This table covers 6 point defects in crystals that contain titanium. Their outward shift of the neighbours, maximum atomic spin moment and maximum shift of a host atom were calculated with PBEsol using Quantum ESPRESSO 7.5.

```
crystal,crystal structure,defect,mean outward shift of neighbours (Å),max. spin moment of an atom (μB),max. shift of a host atom (Å)
SrTiO3,cubic perovskite,"Ti-on-Sr antisite, cell of 40 atoms",-0.055,1.412,0.1
TiCo2,cubic Laves,"Co-on-Ti antisite, cell of 24 atoms",-0.043,1.380,0.1
TiNbCo4,F-43m,"Nb-on-Ti antisite, cell of 24 atoms",0.010,0.383,0.0
BaSrTi2O6,Cm,"Ti vacancy (site 1 of 2), cell of 29 atoms",0.131,0.582,0.3
TiV3O8,Cmmm,"V vacancy (site 2 of 2), cell of 23 atoms",0.164,0.319,0.3
TiGeO4,Cmmm,"Ge vacancy, cell of 23 atoms",0.200,0.828,0.5
```

A larger outward shift of the neighbours goes, on the whole, with a larger maximum shift of a host atom. Compared with the Ti-on-Sr antisite in SrTiO3, the Nb-on-Ti antisite in TiNbCo4 has a larger outward shift of the neighbours, 0.010 Å against -0.055 Å. Even so, its maximum shift of a host atom of 0.0 Å is smaller than that of the Ti-on-Sr antisite in SrTiO3, 0.1 Å.